Formation energy and volume per atom for a set of crystals of three elements

I ran MACE-MPA-0 calculations in MACE for 10 crystals of three elements, and the table below gives the formation energy and volume per atom that came out of them.

```
crystal,structure,formation energy (eV/atom),volume per atom (Å³)
Ge2SiN4,Imma,-0.34,9.534
AlGaO3,I4/mcm,-2.14,9.630
ScPO4,Cmmm,-2.59,9.717
TiGeO4,Pmn2_1,-2.48,10.221
Mn2CoSi,F-43m,-0.40,10.842
CoNiCu,Imm2,0.09,11.264
GaCuO2,R-3m,-1.47,11.481
ZnCdO2,Pmmn,-1.26,11.877
TiZn2Pd,Heusler,-0.38,14.794
CsLiTe2,P6_3/mmc,-0.72,42.445
```

The volume per atom ranges from 9.534 Å³ for Ge2SiN4 up to 42.445 Å³ for CsLiTe2. Sorting the table by volume per atom does not bring the formation energy into any recognisable order. CoNiCu and GaCuO2 have nearly the same volume per atom, 11.264 Å³ and 11.481 Å³, yet their formation energies differ clearly, at 0.09 eV/atom and -1.47 eV/atom.